Calculated density of states near the Fermi level and lattice parameter a of crystals of space group P3m1 that contain sulfur

Below are the density of states near the Fermi level and lattice parameter a of 12 crystals of space group P3m1 that contain sulfur. All values come from PBE+D3(BJ) calculations run in VASP 6.6.1.

| crystal | DOS within 0.2 eV of the Fermi level (states/eV per atom) | a (Å) |
|---|---|---|
| Re2SeS3 | 0.8 | 3.145 |
| TaReSe3S | 0.7 | 3.357 |
| TiSnSe2S2 | 0.5 | 3.550 |
| TiTaSe2S2 | 0.5 | 3.371 |
| TaMoSe3S | 0.4 | 3.320 |
| TiMoTeS3 | 0.6 | 3.249 |
| Ge2TeS3 | 0.4 | 3.430 |
| VReTe3S | 0.8 | 3.389 |
| PdTeS | 0.4 | 3.815 |
| Pt2Se3S | 0.2 | 3.723 |
| PtReSe2S2 | 0.8 | 3.295 |
| AuBiS2 | 0.3 | 4.189 |

At 4.189 Å, the lattice parameter a of AuBiS2 is the largest in the table. The smallest is that of Re2SeS3, at 3.145 Å. Crystals with a larger lattice parameter a mostly have a lower density of states near the Fermi level. VReTe3S and TaMoSe3S go against this tendency. The lattice parameter a of VReTe3S is larger (3.389 Å against 3.320 Å), yet its density of states near the Fermi level is higher: 0.8 states/eV per atom against 0.4 states/eV per atom.